Selenium-doped crystals and their calculated maximum gap near the Fermi level, substitution energy and change in volume per atom

The table summarizes the maximum gap near the Fermi level, substitution energy and change in volume per atom computed for 12 selenium-doped crystals, using the rVV10 method as implemented in the unnamed code.

```
crystal,crystal structure,defect,max. gap near the Fermi level (eV),substitution energy (eV),change in volume (%)
BeCl2,Ibam,"Se-doped, cell of 30 atoms",4.293,2.968,0.8
MgCl2,CdI2 type,"Se-doped, +1% biaxial strain in the (0001) plane, cell of 54 atoms",3.484,3.419,-0.1
SrBi2O4,C2/m,"Se-doped, cell of 28 atoms",2.146,2.361,9.4
GeS,Pnma,"Se-doped, cell of 32 atoms",1.312,0.383,0.9
SiS2,CdI2 type,"Se-doped, cell of 54 atoms",1.185,0.670,0.6
SnS2,CdI2 type,"Se-doped, cell of 27 atoms",1.091,2.018,-0.8
WS2,P6_3/mmc,"Se-doped, cell of 24 atoms",0.921,0.676,1.0
MnCl2,R-3m,"Se-doped, cell of 36 atoms",0.916,2.030,-0.1
WMo3S8,P-6m2,"Se-doped, cell of 36 atoms",0.753,0.674,0.7
WMoTe4,P-6m2,"Se-doped, cell of 24 atoms",0.721,-0.629,-1.1
WMo3Te8,P-6m2,"Se-doped, cell of 36 atoms",0.640,-0.535,-0.8
InSbS,C2/m,"Se-doped, cell of 36 atoms",0.634,0.269,0.5
```

A broad positive correlation between substitution energy and maximum gap near the Fermi level is observed, with a higher substitution energy mostly going together with a larger maximum gap near the Fermi level. This tendency is not followed by Se-doped MnCl2 and Se-doped GeS. Although the substitution energy of Se-doped MnCl2 is higher (2.030 eV against 0.383 eV), its maximum gap near the Fermi level of 0.916 eV is smaller than the 1.312 eV of Se-doped GeS. Among the crystals listed, Se-doped BeCl2 exhibits the largest maximum gap near the Fermi level, at 4.293 eV, while Se-doped InSbS exhibits the smallest, at 0.634 eV.

Neutral defects are considered, with energies referenced to the pure elements as the source and sink of atoms.